### Crystals that contain cobalt, mean nearest-neighbour distance and net spin moment per atom

I calculated the mean nearest-neighbour distance and net spin moment per atom of 7 crystals that contain cobalt with revPBE in the unnamed plane-wave code, and the table below lists the results.

```
crystal              mean nearest-neighbour distance (Å)  net moment per atom (μB)
FeCoB2 (Pmn2_1)                                     1.97                     0.290
Lu2Co3Si5 (Ibam)                                    2.39                     0.029
Ti3Co3SiGe2 (P-62m)                                 2.46                     0.091
CoRu (R-3m)                                         2.60                     0.000
CoRh (R-3m)                                         2.61                     0.000
CoIr (R-3m)                                         2.62                     0.000
CoPd (R-3m)                                         2.67                     0.000
```

- I see a tendency for the net spin moment per atom to be smaller where the mean nearest-neighbour distance is larger.
- One exception is Ti3Co3SiGe2: its mean nearest-neighbour distance is larger than that of Lu2Co3Si5 (2.46 Å against 2.39 Å), yet its net spin moment per atom is larger (0.091 μB against 0.029 μB).
- The mean nearest-neighbour distance of CoPd, 2.67 Å, is the largest mean nearest-neighbour distance here, while that of FeCoB2, 1.97 Å, is the smallest mean nearest-neighbour distance.